Crystals of two elements: minimum direct gap and volume per atom

The table lists the minimum direct gap and volume per atom of 7 crystals of two elements, calculated with PBE in the unnamed plane-wave code.

```
crystal  structure  minimum direct gap (eV)  volume per atom (Å³)
CsF      rock salt                    5.565                 28.62
Ta2O5         Pmmn                    3.050                 14.14
SnO2        P3_121                    1.934                 18.46
GeTe     rock salt                    0.380                 27.21
AlAs      wurtzite                    1.696                 23.49
RbF      rock salt                    5.555                 23.68
KF       rock salt                    5.961                 19.91
```

With 5.961 eV, KF has the largest minimum direct gap of all entries, whereas the minimum direct gap of GeTe, 0.380 eV, is the smallest. Neither a rising nor a falling trend of the volume per atom with the minimum direct gap can be identified in these data. Among the entries, 3 crystals contain fluorine. Their mean minimum direct gap is 5.694 eV, against 1.765 eV for the rest of the table.